Crystals that contain titanium: calculated bulk modulus, shear modulus and heat capacity at 300 K

We consider 15 crystals that contain titanium. Their bulk modulus, shear modulus and heat capacity at 300 K were calculated at the PBEsol level with VASP 6.6.1 and are listed in the table.

| crystal | bulk modulus (GPa) | shear modulus (GPa) | isobaric heat capacity at 300 K (J/(K·mol of atoms)) |
|---|---|---|---|
| Ti2Cd (I4/mmm) | 104 | 37.24 | 24 |
| HfTi3N4 (Pm-3m) | 293 | 191.09 | 19 |
| TiIr3 (Cu3Au type) | 328 | 187.65 | 24 |
| TiCu (Pnma) | 134 | 46.61 | 25 |
| TiNb2C3 (Immm) | 304 | 215.12 | 18 |
| CaTiO3 (R-3) | 148 | 63.11 | 19 |
| Ti2NiPtGe2 (P-4m2) | 163 | 75.43 | 23 |
| TiAlNiRu (P4mm) | 199 | 96.94 | 23 |
| TiSi (Pnma) | 156 | 106.00 | 21 |
| TiNb2B6 (R-3m) | 292 | 243.21 | 16 |
| Hf2TiC3 (Immm) | 255 | 185.22 | 19 |
| HfTiB4 (Pmmm) | 263 | 257.92 | 15 |
| TiNiSi (Pnma) | 187 | 111.92 | 22 |
| TiZnO3 (R-3) | 191 | 59.68 | 20 |
| TiMo2B6 (R-3m) | 295 | 193.54 | 16 |

The values of the bulk modulus span a range between Ti2Cd, at 104 GPa, and TiIr3, at 328 GPa. In general, the bulk modulus is higher where the shear modulus is higher, with some exceptions. Compared with TiIr3, HfTiB4 has a higher shear modulus (257.92 GPa versus 187.65 GPa) but a bulk modulus that is lower (263 GPa versus 328 GPa), contrary to the general tendency. Averaged over the 3 crystals that contain boron, the bulk modulus is 283 GPa. For the remaining crystals, the average is 205 GPa.